# The ionisation energy, electron affinity and minimum direct gap of films with (10-10) faces that contain nitrogen

This table covers 13 films with (10-10) faces that contain nitrogen. Its columns show the ionisation energy, electron affinity and minimum direct gap. Each value is the result of a calculation with PBE, done in CP2K 2026.2. A separate method, PBEsol, was used earlier to relax the crystal structures.

```
crystal            crystal structure                    film  ionisation energy (eV)  electron affinity (eV)  minimum direct gap (eV)
Sc2AlGa3N6(10-10)               P31m                  14.8 Å                    4.18                   2.111                     2.06
Sc2InN3(10-10)                 P-3m1                   5.6 Å                    3.94                   3.472                     0.52
AlN(10-10)                  wurtzite                   8.1 Å                    5.74                   3.065                     2.75
ScGa2N3(10-10)                     –  8 Å, Sc at the surface                    3.60                   2.143                     1.45
ZrCdN2(10-10)                   R-3m                   3.8 Å                    4.42                   4.215                     0.39
Sc2Al3InN6(10-10)               P31m                  14.8 Å                    4.25                   2.142                     2.14
ScAlN2(10-10)                   R-3m                   5.3 Å                    4.48                   4.035                     0.57
AlGa2N3(10-10)                     –  8 Å, Al at the surface                    5.42                   3.612                     1.89
BN(10-10)                   wurtzite                  11.0 Å                    6.53                   2.684                     4.64
Sc2GaN3(10-10)                 P-3m1                   8.1 Å                    4.21                   3.385                     0.94
ScAl3In2N6(10-10)               P31m                  14.8 Å                    5.36                   3.643                     1.77
GaN(10-10)                  wurtzite                  13.8 Å                    5.68                   4.027                     1.65
Ga2InN3(10-10)                     –  8 Å, In at the surface                    4.73                   4.402                     0.32
```

At the top for electron affinity stands Ga2InN3(10-10), with 4.402 eV. At the bottom stands Sc2AlGa3N6(10-10), with 2.111 eV. As a rule, the electron affinity goes down as the minimum direct gap goes up. It is a tendency, not a law. AlGa2N3(10-10) and ScGa2N3(10-10) go against the trend. The minimum direct gap is 1.89 eV for AlGa2N3(10-10) and 1.45 eV for ScGa2N3(10-10). But the electron affinity is 3.612 eV for AlGa2N3(10-10) and 2.143 eV for ScGa2N3(10-10), so it is larger for AlGa2N3(10-10). The same happens with BN(10-10) and Sc2AlGa3N6(10-10). Of the two, BN(10-10) has the larger minimum direct gap (4.64 eV against 2.06 eV). Its electron affinity, though, is larger: 2.684 eV against 2.111 eV.